**Calculated change in volume per atom and distance to the site's neighbours for point defects in crystals that contain aluminium**

The numbers in this table are calculated, not measured: change in volume per atom and distance to the site's neighbours for 10 point defects in crystals that contain aluminium, from PET-OMat-S runs in UPET.

| crystal | crystal structure | defect | change in volume (%) | mean distance to neighbours (Å) |
|---|---|---|---|---|
| TiNbAlC | P-3m1 | Ta-doped, cell of 32 atoms | −0.08 | 2.16 |
| Al2GaInN4 | I-4 | Hg-doped, cell of 32 atoms | 3.37 | 2.24 |
| AlN | zinc blende | Si-doped, cell of 32 atoms | 5.59 | 2.27 |
| Al2PbS4 | Cccm | Ga-doped, cell of 28 atoms | 0.37 | 2.31 |
| AlGa2P3 | P3m1 | 25% Si | −1.30 | 2.31 |
| AlGaSbP | R3m | 25% Ge | −3.61 | 2.47 |
| AlAs | I-4m2 | Sn-doped, +1.5% biaxial strain in the (001) plane, cell of 54 atoms | 0.72 | 2.60 |
| AlGa5As6 | P3m1 | In-doped, cell of 48 atoms | 0.98 | 2.61 |
| SrAlSi | P-6m2 | Sb-doped, cell of 24 atoms | 2.18 | 2.66 |
| AlInSbP | Cm | 25% Hg, +2.25% biaxial strain in the (11-20) plane | −0.52 | 2.68 |

Si-doped AlN comes out with the largest change in volume per atom, 5.59 %. The smallest change in volume per atom belongs to AlGaSbP with 25% Ge, at −3.61 %. There is no obvious pattern linking distance to the site's neighbours to change in volume per atom among these crystals. Among the crystals, 3 contain phosphorus. Their mean change in volume per atom is −1.81 %, against 1.88 % for the remaining ones.